# Crystals of space group Cm compared by volume per atom and density

For 10 crystals of space group Cm, we calculated the volume per atom and density with MACE-MPA-0+D3(BJ), using MACE. The results are collected in the table that follows. Unlike the other columns, the mean atomic mass requires no calculation of the crystal. The formula alone fixes it.

| crystal | volume per atom (Å³) | mean atomic mass (u) | density (g/cm³) |
|---|---|---|---|
| AlGaBN3 | 9.2 | 25 | 4.497 |
| Zr2N2O | 12.3 | 45 | 6.127 |
| TaVO5 | 13.2 | 45 | 5.602 |
| Mo2SeS3 | 18.3 | 61 | 5.557 |
| Al3In3As2P4 | 23.7 | 58 | 4.084 |
| Sb4TeSe4O | 26.0 | 95 | 6.046 |
| BiSb3Te3Se2S | 29.4 | 115 | 6.472 |
| Mg5CdTe5Se | 32.2 | 79 | 4.081 |
| MnCdTe2 | 33.3 | 106 | 5.263 |
| Bi4I3Br | 39.0 | 162 | 6.894 |

As a rule of thumb, the mean atomic mass follows the volume per atom here. A crystal whose volume per atom is larger mostly has a mean atomic mass that is higher. One exception is Al3In3As2P4. Its volume per atom of 23.7 Å³ is larger than the 18.3 Å³ of Mo2SeS3, but its mean atomic mass, at 58 u, is lower than that of Mo2SeS3, at 61 u.